### Density, lattice parameter b, lattice parameter a and band gap for crystals of space group Pnma that contain chlorine: calculated values

For 8 crystals of space group Pnma that contain chlorine, we calculated density, lattice parameter b, lattice parameter a and band gap with PBE as implemented in VASP 6.6.1, and the results are collected below.

| crystal | density (g/cm³) | b (Å) | a (Å) | band gap (eV) |
|---|---|---|---|---|
| LaTeCl | 5.8 | 4.5334 | 8.01 | 0.9 |
| HgSbS2Cl | 5.5 | 4.0831 | 8.79 | 1.0 |
| CdSbS2Cl | 4.5 | 3.9584 | 9.68 | 1.6 |
| CsPbCl3 | 4.2 | 4.4962 | 9.57 | 3.3 |
| Cs3ClO | 4.1 | 4.4953 | 9.86 | 1.6 |
| BaCl2 | 3.8 | 4.8086 | 7.96 | 5.1 |
| KClO4 | 2.4 | 5.8069 | 9.04 | 5.5 |
| Li2HClO | 1.5 | 5.4623 | 9.79 | 5.2 |

At one end of the lattice parameter b range we find KClO4 with 5.8069 Å, and at the other end CdSbS2Cl with 3.9584 Å. On the whole, the band gap follows the lattice parameter b: a crystal with a larger lattice parameter b usually has a larger band gap. Look at LaTeCl and CdSbS2Cl to see that the rule is not strict: LaTeCl has a larger lattice parameter b (4.5334 Å against 3.9584 Å), but a smaller band gap (0.9 eV against 1.6 eV). For LaTeCl the lattice parameter b is 4.5334 Å, for CsPbCl3 it is 4.4962 Å, which is nearly the same. The band gap, however, is 0.9 eV for LaTeCl and 3.3 eV for CsPbCl3. A mean lattice parameter b of 5.2548 Å holds for the 3 crystals that contain oxygen, while the rest average 4.3759 Å.